For 10 point defects in crystals that contain tin, we calculated the defect formation energy, maximum shift of a host atom and outward shift of the neighbours with PET-OMat-S, using UPET 0.3.1, and collect the results here.

| crystal | crystal structure | defect | defect formation energy (eV) | max. shift of a host atom (Å) | mean outward shift of neighbours (Å) |
|---|---|---|---|---|---|
| Si5SnC6 | Cm | Si vacancy (site 3 of 5), cell of 23 atoms | 6.28 | 0.84 | 0.43 |
| LiSn2SbO6 | R3 | Li-on-Sn antisite (site 1 of 2), cell of 30 atoms | -0.55 | 0.79 | 0.20 |
| Si3GeSnC3 | P3m1 | Sn-on-Ge antisite, cell of 32 atoms | 1.18 | 0.47 | 0.35 |
| Si2Ge3SnN8 | Pm | Sn-on-Ge antisite (site 1 of 3), cell of 42 atoms | 0.80 | 0.29 | 0.15 |
| Mg4SiSnO8 | F-43m | Mg vacancy, cell of 27 atoms | 8.29 | 0.20 | 0.13 |
| Si2GeSn3N8 | Imm2 | Sn vacancy (6-fold site), cell of 27 atoms | 6.26 | 0.14 | 0.07 |
| Si3Ge4Sn | P-4m2 | Ge-on-Sn antisite, cell of 32 atoms | -0.25 | 0.13 | -0.13 |
| Ti6ZnSn | P-6m2 | Ti vacancy (site 2 of 2), cell of 23 atoms | 1.75 | 0.08 | -0.01 |
| Sn2SeS3 | – | S-on-Se antisite, sheet, cell of 36 atoms | -0.10 | 0.03 | 0.00 |
| Pd5GeSn | P4/mmm | Pd-on-Sn antisite, cell of 28 atoms | 1.68 | 0.03 | -0.02 |

Broadly, a larger maximum shift of a host atom goes with a larger outward shift of the neighbours in this set. The Ge-on-Sn antisite in Si3Ge4Sn runs against this trend: its maximum shift of a host atom is larger than that of the S-on-Se antisite in Sn2SeS3 (0.13 Å against 0.03 Å), yet its outward shift of the neighbours, at -0.13 Å, is smaller than the 0.00 Å of the S-on-Se antisite in Sn2SeS3. All defects are taken as neutral. Their energies refer to atoms exchanged with the pure elements.